Results for crystals of space group Amm2: mean nearest-neighbour distance and density of states near the Fermi level

The table below lists the mean nearest-neighbour distance and density of states near the Fermi level of 8 crystals of space group Amm2, as calculated with PBEsol in SIESTA.

| crystal | mean nearest-neighbour distance (Å) | DOS within 0.2 eV of the Fermi level (states/eV per atom) |
|---|---|---|
| Ta4NbN5 | 2.21 | 0.05 |
| Hf3MoN2 | 2.13 | 0.47 |
| Mg6CuSb | 2.88 | 0.32 |
| Au2PbAsP | 2.45 | 0.33 |
| Ta3CN2 | 2.08 | 0.22 |
| TaCr2WP4 | 2.37 | 0.46 |
| AgAu2Sn | 2.92 | 0.29 |
| Zr2TiMoN2 | 2.11 | 0.59 |

Of the crystals in the table, AgAu2Sn has the largest mean nearest-neighbour distance, at 2.92 Å, and Ta3CN2 the smallest mean nearest-neighbour distance, at 2.08 Å. The values for density of states near the Fermi level and mean nearest-neighbour distance appear unrelated in this table.